## Data set on fluorine-doped crystals, with density of states near the Fermi level and distance to the site's neighbours

r2SCAN+D3(BJ)-ATM calculations in the unnamed plane-wave code gave the density of states near the Fermi level and distance to the site's neighbours listed here for 8 fluorine-doped crystals.

```
crystal  crystal structure                     defect  DOS within 0.4 eV of the Fermi level (states/eV per atom)  mean distance to neighbours (Å)
LaCuO3                R-3c  F-doped, cell of 40 atoms                                                      0.249                            2.043
IrO2              P4_2/mnm  F-doped, cell of 24 atoms                                                      0.451                            2.074
BaRuO3            P6_3/mmc  F-doped, cell of 30 atoms                                                      0.624                            2.170
ZnCuO2                P3m1  F-doped, cell of 36 atoms                                                      0.639                            2.200
NbO                  Pm-3m  F-doped, cell of 24 atoms                                                      0.443                            2.212
Zr3CN                  R3c  F-doped, cell of 30 atoms                                                      0.530                            2.392
HfTaC2                R-3m  F-doped, cell of 28 atoms                                                      0.246                            2.447
AcH2              fluorite  F-doped, cell of 48 atoms                                                      0.276                            2.588
```

Of the crystals listed, F-doped AcH2 had the largest distance to the site's neighbours, 2.588 Å, and F-doped LaCuO3 the smallest distance to the site's neighbours, 2.043 Å. The data gave no sign of a clear link between density of states near the Fermi level and distance to the site's neighbours. A mean distance to the site's neighbours of 2.140 Å was found for the 5 crystals that contain oxygen, and of 2.476 Å for the others.